Table: distance to the site's neighbours and maximum atomic spin moment for point defects in crystals that contain oxygen

This table lists the distance to the site's neighbours and maximum atomic spin moment of 6 point defects in crystals that contain oxygen. All values were calculated with PBE+U in SIESTA 5.4.2.

| crystal | crystal structure | defect | mean distance to neighbours (Å) | max. spin moment of an atom (μB) |
|---|---|---|---|---|
| TiO2 | Fd-3m | Ga-doped, cell of 24 atoms | 1.852 | 0.1 |
| SrTiO3 | Cm | 16.7% V, +0.75% biaxial strain in the (11-20) plane | 1.963 | 1.0 |
| MgZnO2 | R3m | Mn-doped, cell of 28 atoms | 2.077 | 4.7 |
| Sr2HfTiO6 | I4/m | 16.7% N | 2.083 | 0.7 |
| ZrTiPb2O6 | Pmm2 | 8.33% N | 2.160 | 0.6 |
| HfTi3O8 | P2/m | 6.25% Cl | 2.403 | 0.5 |

Now compare distance to the site's neighbours and maximum atomic spin moment. In this table there is no clear relation between them. Compare Mn-doped MgZnO2 and Sr2HfTiO6 with 16.7% N. Their distance to the site's neighbours is nearly the same: 2.077 Å and 2.083 Å. Their maximum atomic spin moment is clearly not: 4.7 μB and 0.7 μB.